Mean nearest-neighbour distance, density and minimum direct gap across crystals of space group C2/m

The table below lists mean nearest-neighbour distance, density and minimum direct gap for 7 crystals of space group C2/m. All values are calculated, using PBE in Quantum ESPRESSO 7.5.

```
crystal    mean nearest-neighbour distance (Å)  density (g/cm³)  minimum direct gap (eV)
Sc4PClO4                                 2.147            3.113                     1.07
Sc3InN4                                  2.239            5.352                     1.45
LiAg3Cl4                                 2.708            4.653                     1.50
Sr2HfPbO6                                2.181            7.495                     2.03
Rb2MoO4                                  2.097            3.676                     4.49
ZrO2                                     2.015            4.522                     4.58
Li2AlGaO4                                1.989            4.170                     4.78
```

There is a rough inverse trend. A larger mean nearest-neighbour distance mostly comes with a smaller minimum direct gap. Sc4PClO4 and LiAg3Cl4 are a counterexample. With 2.708 Å against 2.147 Å, LiAg3Cl4 has the larger mean nearest-neighbour distance. But its minimum direct gap is larger: 1.50 eV, against 1.07 eV for Sc4PClO4. Of all these crystals, LiAg3Cl4 has the largest mean nearest-neighbour distance and Li2AlGaO4 the smallest. The values are 2.708 Å and 1.989 Å.